Volume per atom and density in a set of crystals of space group Pnnm

The table covers 6 crystals of space group Pnnm. Its columns give the volume per atom and density, computed with SevenNet-l3i5 in SevenNet 0.13.0. One column is different: the mean atomic mass is taken from the formula, not from the calculations.

| crystal | volume per atom (Å³) | mean atomic mass (u) | density (g/cm³) |
|---|---|---|---|
| RuP2 | 14.74 | 54.34 | 6.122 |
| La4S3N2 | 24.07 | 75.54 | 5.210 |
| PtO2 | 11.19 | 75.69 | 11.228 |
| La4Se3N2 | 26.33 | 91.17 | 5.749 |
| La4Te3N2 | 30.60 | 107.38 | 5.827 |
| AgAuSn2 | 23.77 | 135.56 | 9.469 |

The highest density belongs to PtO2, with 11.228 g/cm³. The lowest density belongs to La4S3N2, with 5.210 g/cm³. On the whole, a crystal with a larger volume per atom has a lower density. This is a tendency, not a law. La4Te3N2 is an exception. Its volume per atom is larger than that of La4S3N2 (30.60 Å³ against 24.07 Å³). Yet its density is higher: 5.827 g/cm³ against 5.210 g/cm³. La4Te3N2 is the denser crystal, though its volume per atom is larger. That comes down to atomic mass. The average is 107.38 u for La4Te3N2 and 75.54 u for La4S3N2. Mass divided by volume per atom gives the density. A near match in volume per atom (24.07 Å³ for La4S3N2, 23.77 Å³ for AgAuSn2) does not mean a near match in density. Here it is 5.210 g/cm³ against 9.469 g/cm³.